The following table holds the work function and mean nearest-neighbour distance of 12 films that contain platinum. Each value was obtained from a PBE calculation in VASP.

| crystal | crystal structure | film | work function (eV) | mean nearest-neighbour distance (Å) |
|---|---|---|---|---|
| Ti3NiPt2Ge3(100) | I-4m2 | 8.3 Å | 4.1 | 2.47 |
| VNiPt(010) | Imm2 | 5.5 Å | 4.5 | 2.52 |
| PtMo(100) | Pmma | 4.5 Å | 5.0 | 2.62 |
| CoPt(10-10) | R-3m | 6.2 Å | 5.3 | 2.51 |
| Pt3Te4(10-11) | R-3m | 3.4 Å | 5.0 | 2.59 |
| CoPtSiGe(100) | P2_1 | 14.4 Å | 4.7 | 2.37 |
| Pt3W(100) | I4/mmm | 3.9 Å | 5.5 | 2.61 |
| Zr2NiPt(010) | P2_1/m | 4.2 Å | 4.0 | 2.51 |
| PdPt(101) | P4/mmm | 4.6 Å | 5.4 | 2.71 |
| AlPt(110) | P2_13 | 10.4 Å | 4.6 | 2.55 |
| ZnPtSn2(10-10) | P-3m1 | 15.2 Å | 4.2 | 2.68 |
| HgPtPb4(100) | I422 | 15.1 Å | 3.8 | 2.95 |

The mean nearest-neighbour distance is largest for HgPtPb4(100) (2.95 Å). It is smallest for CoPtSiGe(100) (2.37 Å). No clear trend links the work function to the mean nearest-neighbour distance here.